### Point defects in crystals that contain indium: change in volume per atom and distance to the site's neighbours

For 9 point defects in crystals that contain indium, change in volume per atom and distance to the site's neighbours were calculated with PBEsol using GPAW 26.7.0. The results are given below.

```
crystal     crystal structure                                            defect  change in volume (%)  mean distance to neighbours (Å)
ScIn3N4                 Pm-3m                                           12.5% C                 1.095                           2.3037
ScInN2                   Pmm2                                           8.33% C                 0.905                           2.3050
AlGa4InAs6               P3m1                                           16.7% S                -0.230                           2.4234
InAs              zinc blende                                          12.5% Mn                -3.077                           2.4593
InCuSe2                 I-42d                                            25% Cd                -0.644                           2.6155
InSb                 wurtzite                        As-doped, cell of 36 atoms                -1.100                           2.6720
Al3InAs4               I4/mmm                        Ge-doped, cell of 32 atoms                 0.266                           2.6805
InS                      Pnnm                                            25% Cd                -7.831                           2.6932
CaIn2                P6_3/mmc  25% Ga, −2.4% biaxial strain in the (0001) plane                -2.316                           2.9539
```

Of all entries, CaIn2 with 25% Ga shows the largest distance to the site's neighbours (2.9539 Å) and ScIn3N4 with 12.5% C the smallest (2.3037 Å). Crystals with a larger change in volume per atom tend to have a smaller distance to the site's neighbours. The tendency does not hold for Ge-doped Al3InAs4 compared with InAs with 12.5% Mn. With change in volume per atom values of 0.266 % and -3.077 %, their distances to the site's neighbours are 2.6805 Å and 2.4593 Å, so the distance to the site's neighbours of Ge-doped Al3InAs4 is larger.